Here I report calculated change in volume per atom, distance to the site's neighbours and substitution energy for 11 lead-doped crystals. All values come from PBEsol calculations carried out in GPAW.

```
crystal	crystal structure	defect	change in volume (%)	mean distance to neighbours (Å)	substitution energy (eV)
HfSiO4	I4_1/amd	Pb-doped, cell of 36 atoms	1.2	2.250	8.80
LiCl	R-3m	Pb-doped, +1% biaxial strain in the (111) plane, cell of 32 atoms	6.4	2.888	5.18
CuH	wurtzite	Pb-doped, cell of 36 atoms	6.0	2.356	2.02
GaCuSe2	I-42d	Pb-doped, cell of 32 atoms	5.3	2.853	1.81
SiGe	P6_3mc	Pb-doped, cell of 32 atoms	1.9	2.585	1.26
Nb3Ga	Pm-3n	Pb-doped, cell of 32 atoms	1.5	2.960	1.11
YAl3	Cu3Au type	Pb-doped, cell of 32 atoms	1.8	3.084	0.69
Rh2Bi	antifluorite	Pb-doped, cell of 24 atoms	-0.1	2.668	0.56
GaInAu	half-Heusler	Pb-doped, cell of 24 atoms	1.2	2.819	0.47
Cs3Sb2Cl9	P321	Pb-doped, cell of 28 atoms	0.2	2.751	0.26
GaCu2Bi	P-6m2	Pb-doped, cell of 32 atoms	-0.3	2.698	0.18
```

A larger change in volume per atom mostly goes along with a higher substitution energy in this set. An exception is found for Pb-doped SiGe and Pb-doped HfSiO4: the change in volume per atom of Pb-doped SiGe is larger (1.9 % against 1.2 %), yet its substitution energy is lower (1.26 eV against 8.80 eV).